**Maximum atomic spin moments of crystals of three elements**

VASP calculations with optB88-vdW provided the maximum atomic spin moments of the 8 crystals of three elements in the table. Structural relaxation preceded these calculations and was performed with PBE+D3(BJ). Values of the mean atomic mass were not calculated but follow from the composition stated in the formula.

```
crystal	structure	mean atomic mass (u)	max. spin moment of an atom (μB)
VSbCl8	Cmmm	46	0.4
HfVS4	P2/m	60	1.0
VPtS4	C2/m	62	1.1
VAsSe4	P-6m2	74	0.9
VSnSe4	P2/m	81	0.8
VPtSe4	C2/m	94	1.3
VGaTe4	P2/m	105	1.1
Re2TeSe3	P3m1	123	0.2
```

The largest and smallest values of the maximum atomic spin moment are those of VPtSe4 (1.3 μB) and Re2TeSe3 (0.2 μB). In this table the maximum atomic spin moment and the mean atomic mass show no clear relation.